### Calculated effective electron mass, volume per atom and minimum direct gap for crystals that contain scandium

Calculations with r2SCAN+rVV10 in VASP 6.6.1 provide the effective electron mass, volume per atom and minimum direct gap of 14 crystals that contain scandium, which are given in the table below. The mean atomic mass is included for reference. It is derived from the formula, not from the calculations.

| crystal | electron mass (mₑ) | volume per atom (Å³) | mean atomic mass (u) | minimum direct gap (eV) |
|---|---|---|---|---|
| ScSbTeSe2 (R3m) | 0.6 | 27.4 | 90.45 | 0.9 |
| ScGaTeSe2 (R3m) | 0.4 | 25.1 | 80.04 | 1.5 |
| ScGeSbS4 (R3m) | 1.0 | 22.5 | 52.51 | 0.7 |
| Sc2Se3 (Pnma) | 0.6 | 21.1 | 65.37 | 0.5 |
| Sc2PbB2O7 (R32) | 1.0 | 16.6 | 35.89 | 4.5 |
| Y6ScInN8 (P2/m) | 0.3 | 13.9 | 50.33 | 0.9 |
| ScAlIn2N4 (Cm) | 0.2 | 13.8 | 44.70 | 1.8 |
| Sc2Ge2O5 (P-3m1) | 0.6 | 12.9 | 35.02 | 1.1 |
| Y3Sc2Ga3N8 (Cm) | 0.7 | 12.7 | 42.37 | 1.8 |
| ScAlInN3 (P3m1) | 0.6 | 10.7 | 38.13 | 2.7 |
| MgSc2O4 (I4/mmm) | 0.8 | 10.7 | 25.46 | 3.5 |
| LaScAl2O6 (P4/mmm) | 0.8 | 10.1 | 33.38 | 2.9 |
| ScBN2 (Pmma) | 0.3 | 10.0 | 20.95 | 1.7 |
| ScAlO3 (cubic perovskite) | 0.6 | 9.4 | 23.99 | 2.7 |

Sc2PbB2O7 shows the largest minimum direct gap in the table (4.5 eV), while the smallest belongs to Sc2Se3 (0.5 eV). A tendency can be seen in the table: a larger minimum direct gap mostly comes with a lower mean atomic mass. Sc2PbB2O7 and ScBN2 form an exception: with minimum direct gap values of 4.5 eV and 1.7 eV, the mean atomic mass of Sc2PbB2O7 (35.89 u) is higher than that of ScBN2 (20.95 u). A further exception is found when ScAlIn2N4 is compared with Sc2Ge2O5: ScAlIn2N4 has the larger minimum direct gap (1.8 eV against 1.1 eV), yet its mean atomic mass is higher than that of Sc2Ge2O5 (44.70 u against 35.02 u).